# Mean nearest-neighbour distance and band gap computed for a set of crystals that contain cerium

For 11 crystals that contain cerium, the mean nearest-neighbour distance and band gap were calculated with PBE in CP2K 2026.2 and are given in the table.

```
crystal       structure  mean nearest-neighbour distance (Å)  band gap (eV)
CeHf3O8           Pm-3m                                 2.22          2.186
Ce2ZrO6            Immm                                 2.26          2.008
Ce3HfO8           Pm-3m                                 2.27          1.812
Ce2ZrO6          I4/mmm                                 2.30          1.956
Ce3ZrO8          P4/mmm                                 2.32          1.869
CeCo2Si2         I4/mmm                                 2.45          0.000
CeGaNi2P           I4mm                                 2.47          0.000
CeFeCoGe2         I-4m2                                 2.51          0.000
CeSeO      half-Heusler                                 2.78          0.000
CePdBi     half-Heusler                                 3.01          0.179
CeZr3        Cu3Au type                                 3.28          0.000
```

As a tendency, the mean nearest-neighbour distance and the band gap move in opposite directions. An exception appears when CePdBi is compared with CeCo2Si2. With a mean nearest-neighbour distance of 3.01 Å against 2.45 Å, CePdBi has the larger mean nearest-neighbour distance, while its band gap (0.179 eV) is larger than that of CeCo2Si2 (0.000 eV).